Crystals that contain rhenium: maximum atomic spin moment and density

For each of 9 crystals that contain rhenium, the table gives maximum atomic spin moment and density. Values are results of LDA calculations carried out with VASP.

```
crystal,structure,max. spin moment of an atom (μB),density (g/cm³)
TiFeCoRe,P4mm,1.22,11.83
TiFeIrRe,P4mm,0.96,15.09
TiFeNiRe,P4mm,0.94,11.77
AlFe2Re,Heusler,0.77,11.48
ReWSe2S2,P-6m2,0.00,8.86
ZrReTe2S2,P-6m2,0.00,7.55
ReMoSe2S2,P-6m2,0.00,7.60
Re2TeS3,P3m1,0.00,8.95
Re2TeSe3,P3m1,0.00,10.14
```

The highest density in the table belongs to TiFeIrRe (15.09 g/cm³), the lowest to ZrReTe2S2 (7.55 g/cm³). Crystals with a larger maximum atomic spin moment tend to have a higher density as well, though not in every case. TiFeCoRe and TiFeIrRe do not follow this tendency. TiFeCoRe has the larger maximum atomic spin moment (1.22 μB against 0.96 μB), but its density (11.83 g/cm³) is lower than that of TiFeIrRe (15.09 g/cm³).